Using PBE in VASP, we calculated the band gap, effective electron mass and effective hole mass of 10 crystals of space group Imm2, and the results are collected in the table below. The mean atomic mass is given by the formula of each crystal, not by the calculations.

| crystal | band gap (eV) | electron mass (mₑ) | mean atomic mass (u) | hole mass (mₑ) |
|---|---|---|---|---|
| TiSnP2N6 | 0.804 | 0.788 | 31.26 | 0.9 |
| Sc2GeSe3S | 0.488 | 0.462 | 61.64 | 0.5 |
| Al5P4N | 0.613 | 0.453 | 27.28 | 0.4 |
| Al2Ga2InP5 | 1.424 | 0.362 | 46.31 | 0.4 |
| SiC2 | 1.118 | 0.342 | 17.37 | 0.5 |
| Sn2Pb4P2O13 | 0.853 | 0.257 | 63.63 | 0.9 |
| Al5Sb4As | 0.910 | 0.109 | 69.69 | 0.3 |
| Zn4CdSe4S | 1.089 | 0.094 | 72.19 | 0.2 |
| Al4GaIn2As7 | 0.545 | 0.054 | 66.55 | 0.3 |
| MnCd4Te5 | 0.463 | 0.053 | 114.26 | 0.2 |

A larger effective electron mass tends to go with a lower mean atomic mass in this table. The comparison of Sc2GeSe3S with SiC2 goes against the trend. With 0.462 mₑ to 0.342 mₑ, Sc2GeSe3S has the larger effective electron mass, but with 61.64 u to 17.37 u, its mean atomic mass is the higher of the two. Of all the crystals here, TiSnP2N6 has the largest effective electron mass, at 0.788 mₑ, and MnCd4Te5 the smallest effective electron mass, at 0.053 mₑ.

Measured band gaps are usually larger than those that PBE predicts. Not all of these crystals have necessarily been made, and calculations like these cannot show whether they can be. Some exist only in theory.